## Calculated maximum gap near the Fermi level and maximum atomic spin moment of point defects in crystals that contain oxygen

My calculations with LDA in CP2K gave the maximum gap near the Fermi level and maximum atomic spin moment of the 20 point defects in crystals that contain oxygen shown in the table. All structures were taken from an earlier relaxation with PBE.

```
crystal	crystal structure	defect	max. gap near the Fermi level (eV)	max. spin moment of an atom (μB)
FeBO3	R-3c	Ni-doped, cell of 40 atoms	0.377	4.03
GaFe3O6	R3	Pb-doped, cell of 40 atoms	0.398	3.92
AlNi2SbO6	R3	Zn-doped, cell of 40 atoms	0.580	1.43
MnO	R-3m	O vacancy, cell of 27 atoms	0.583	4.60
ScFeBi2O6	R3	Fe-on-Bi antisite (site 1 of 2), cell of 30 atoms	0.687	4.09
MgNiO2	R-3m	Ni vacancy, cell of 27 atoms	0.826	1.62
TiO2	P4_2/mnm	Ag-doped, cell of 48 atoms	1.046	0.29
YScSi2O7	C2	Fe-doped, cell of 33 atoms	1.376	3.12
MgZnO2	R-3m	N-doped, cell of 32 atoms	1.392	0.53
Mg2Se3C2O3	C2	P-doped, cell of 30 atoms	1.461	0.54
Ti3VO8	Pm	O vacancy (site 6 of 8), cell of 23 atoms	2.257	1.28
CaSO4	F-43m	S vacancy, cell of 23 atoms	2.299	1.45
AlGa3O6	R3	Al vacancy, cell of 39 atoms	2.616	0.42
Sc2AlBiO6	R3	Bi vacancy, cell of 39 atoms	2.657	0.17
LaVO4	I4_1/amd	Zr-doped, cell of 36 atoms	2.867	0.14
Mg2SiGeO6	R3	Ge vacancy, cell of 39 atoms	3.384	0.59
TiSi2O6	C2	F-doped, cell of 36 atoms	3.601	1.02
Ca4Al6O13	I-43m	Ca vacancy, cell of 45 atoms	3.663	0.67
NaAlO2	R-3m	Al vacancy, cell of 51 atoms	4.228	0.43
LaYAl2O6	R32	Y vacancy, cell of 39 atoms	4.546	0.33
```

At the top of the range for maximum gap near the Fermi level is the Y vacancy in LaYAl2O6 with 4.546 eV, and at the bottom is Ni-doped FeBO3 with 0.377 eV. The maximum gap near the Fermi level and the maximum atomic spin moment mostly move in opposite directions: when the maximum gap near the Fermi level is larger, the maximum atomic spin moment is usually smaller.

For F-doped TiSi2O6 and Ag-doped TiO2, the relation is reversed. The maximum gap near the Fermi level of F-doped TiSi2O6 is larger (3.601 eV against 1.046 eV), but its maximum atomic spin moment is larger (1.02 μB against 0.29 μB). The comparison of the Ca vacancy in Ca4Al6O13 with the Al vacancy in AlGa3O6 breaks the tendency too: the Ca vacancy in Ca4Al6O13 has a larger maximum gap near the Fermi level, 3.663 eV rather than 2.616 eV, but a maximum atomic spin moment that is larger, 0.67 μB rather than 0.42 μB. I found that Zn-doped AlNi2SbO6 and the O vacancy in MnO are very close in maximum gap near the Fermi level, with 0.580 eV and 0.583 eV, while the maximum atomic spin moment is 1.43 μB for the first and 4.60 μB for the second.